**The mean nearest-neighbour distance and density of crystals that contain arsenic**

Calculations with r2SCAN+D4 in the unnamed code supplied the mean nearest-neighbour distance and density for the 6 crystals that contain arsenic listed here. Mean atomic masses follow from the chemical formulas and are therefore not computed quantities.

| crystal | mean nearest-neighbour distance (Å) | mean atomic mass (u) | density (g/cm³) |
|---|---|---|---|
| In4Bi3As (P-43m) | 2.77 | 145.14 | 6.80 |
| In2BiAs (P-4m2) | 2.73 | 128.39 | 6.48 |
| In4BiAs3 (P-43m) | 2.69 | 111.63 | 6.08 |
| InAs (zinc blende) | 2.64 | 94.87 | 5.58 |
| Ga2SbAs (Cm) | 2.50 | 84.03 | 5.50 |
| GaAs (wurtzite) | 2.44 | 72.32 | 5.35 |

Of all the entries, In4Bi3As shows the largest mean nearest-neighbour distance and GaAs the smallest: 2.77 Å against 2.44 Å. The sequence of crystals by mean atomic mass matches the sequence by mean nearest-neighbour distance in every position.